Calculations with CP2K at the rev-vdW-DF2 level have now been completed for 17 crystals that contain germanium, and the table gives their density of states near the Fermi level and density.

```json
[
  {"crystal": "NbGe", "structure": "zinc blende", "DOS within 0.2 eV of the Fermi level (states/eV per atom)": 1.14, "density (g/cm³)": 5.4},
  {"crystal": "HfNb3Si2Ge2", "structure": "Pm", "DOS within 0.2 eV of the Fermi level (states/eV per atom)": 0.57, "density (g/cm³)": 8.2},
  {"crystal": "HfTaGe2", "structure": "P4/mmm", "DOS within 0.2 eV of the Fermi level (states/eV per atom)": 0.51, "density (g/cm³)": 11.0},
  {"crystal": "VSiGe", "structure": "I4mm", "DOS within 0.2 eV of the Fermi level (states/eV per atom)": 0.44, "density (g/cm³)": 6.0},
  {"crystal": "Ga2Ge2Te5", "structure": "P-3m1", "DOS within 0.2 eV of the Fermi level (states/eV per atom)": 0.41, "density (g/cm³)": 6.1},
  {"crystal": "HfTiSi3Ge", "structure": "C2", "DOS within 0.2 eV of the Fermi level (states/eV per atom)": 0.35, "density (g/cm³)": 6.7},
  {"crystal": "Si3Ge2SnC2", "structure": "Pm", "DOS within 0.2 eV of the Fermi level (states/eV per atom)": 0.27, "density (g/cm³)": 4.8},
  {"crystal": "Pt2SiGe", "structure": "Pmc2_1", "DOS within 0.2 eV of the Fermi level (states/eV per atom)": 0.25, "density (g/cm³)": 12.6},
  {"crystal": "HgGeB2C", "structure": "Pmn2_1", "DOS within 0.2 eV of the Fermi level (states/eV per atom)": 0.23, "density (g/cm³)": 6.8},
  {"crystal": "BaGeO3", "structure": "cubic perovskite", "DOS within 0.2 eV of the Fermi level (states/eV per atom)": 0.23, "density (g/cm³)": 6.7},
  {"crystal": "Si3GeSnC3", "structure": "P3m1", "DOS within 0.2 eV of the Fermi level (states/eV per atom)": 0.23, "density (g/cm³)": 4.5},
  {"crystal": "Si5GeC4", "structure": "R3m", "DOS within 0.2 eV of the Fermi level (states/eV per atom)": 0.19, "density (g/cm³)": 3.4},
  {"crystal": "Ge2Sn5C3", "structure": "P3m1", "DOS within 0.2 eV of the Fermi level (states/eV per atom)": 0.17, "density (g/cm³)": 5.9},
  {"crystal": "CaGe2", "structure": "R-3m", "DOS within 0.2 eV of the Fermi level (states/eV per atom)": 0.17, "density (g/cm³)": 4.2},
  {"crystal": "PtIrSiGe", "structure": "Pm", "DOS within 0.2 eV of the Fermi level (states/eV per atom)": 0.16, "density (g/cm³)": 12.9},
  {"crystal": "MoSiGe", "structure": "I4mm", "DOS within 0.2 eV of the Fermi level (states/eV per atom)": 0.15, "density (g/cm³)": 7.4},
  {"crystal": "Si7GeSn2", "structure": "R3m", "DOS within 0.2 eV of the Fermi level (states/eV per atom)": 0.06, "density (g/cm³)": 3.6}
]
```

Across these crystals, density of states near the Fermi level does not follow density in any obvious way. At 1.14 states/eV per atom, the density of states near the Fermi level of NbGe is the highest in the set, while Si7GeSn2 comes lowest with 0.06 states/eV per atom.